In this section we look at 10 crystals that contain tantalum, whose band gap and maximum atomic spin moment were calculated with LAK in VASP and are given in the table below. The crystal structures used here had been relaxed beforehand with r2SCAN.

| crystal | band gap (eV) | max. spin moment of an atom (μB) |
|---|---|---|
| TaFeO4 (C2/m) | 1.6 | 4.185 |
| TaFeO4 (Cmmm) | 1.2 | 4.195 |
| Hf2TaVO8 (Cmm2) | 0.9 | 1.826 |
| TaVO4 (I4_1md) | 0.7 | 1.840 |
| TaFePb2O6 (Pmm2) | 0.5 | 4.165 |
| HfTiTaO6 (Imm2) | 0.2 | 0.898 |
| HfTi2TaO8 (C2/m) | 0.0 | 0.446 |
| HfTaRu2O8 (C2/m) | 0.0 | 1.199 |
| Ta2Nb2CrN5 (P-6m2) | 0.0 | 1.468 |
| TiTaO4 (I-4m2) | 0.0 | 0.708 |

- The maximum atomic spin moment is largest for TaFeO4 (Cmmm), where it reaches 4.195 μB, and smallest for HfTi2TaO8, where it comes to 0.446 μB.
- We can see a general tendency here: where the band gap is larger, the maximum atomic spin moment is mostly larger as well.
- The tendency does not hold for Hf2TaVO8 and TaFePb2O6. With a larger band gap (0.9 eV against 0.5 eV), Hf2TaVO8 still has a smaller maximum atomic spin moment (1.826 μB against 4.165 μB).
- For the 3 crystals that contain iron, the mean maximum atomic spin moment is 4.182 μB, and for all the others it is 1.198 μB.